Crystals that contain carbon: transverse speed of sound, elastic constant C13 and elastic constant C44

This entry covers 13 crystals that contain carbon. Their transverse speed of sound, elastic constant C13 and elastic constant C44 come from PET-MAD-S 1.6+D3(BJ) calculations run in UPET.

| crystal | structure | transverse speed of sound (km/s) | C13 (GPa) | C44 (GPa) |
|---|---|---|---|---|
| Si4GeC5 | I-4m2 | 6.70 | 128 | 228.1 |
| Si4PbC5 | I-4m2 | 5.07 | 121 | 163.1 |
| VAlC2 | R3m | 4.29 | 108 | 57.1 |
| ZrSiC2 | R3m | 3.66 | 97 | 26.6 |
| GePbC2 | P-4m2 | 3.17 | 91 | 108.4 |
| TiSi4C5 | R3m | 6.34 | 64 | 94.6 |
| GeC | P3m1 | 5.03 | 52 | 129.7 |
| BaCd2SeC | P3m1 | 2.26 | 42 | 36.9 |
| Si2Ge2SnC | P3m1 | 3.39 | 40 | 47.3 |
| In2CS | P3m1 | 2.40 | 37 | 16.9 |
| Ca4CBr4 | I4/mmm | 2.69 | 36 | 34.0 |
| Al2CS | P3m1 | 4.98 | 32 | 44.8 |
| Ca4CI4 | I4/mmm | 2.29 | 30 | 29.6 |

In general, where the transverse speed of sound is higher, the elastic constant C44 is higher too, with some exceptions. Al2CS does not fit this tendency. Its transverse speed of sound is higher than that of GePbC2 (4.98 km/s against 3.17 km/s), yet its elastic constant C44 is lower (44.8 GPa against 108.4 GPa). Although the transverse speed of sound is almost the same for Si4PbC5 and Al2CS, at 5.07 km/s and 4.98 km/s, the elastic constant C44 differs clearly: 163.1 GPa against 44.8 GPa. On average, the transverse speed of sound comes to 5.03 km/s for the 5 crystals that contain silicon and to 3.39 km/s for the remaining ones. Si4GeC5 has the highest transverse speed of sound in the table, at 6.70 km/s, and BaCd2SeC the lowest, at 2.26 km/s.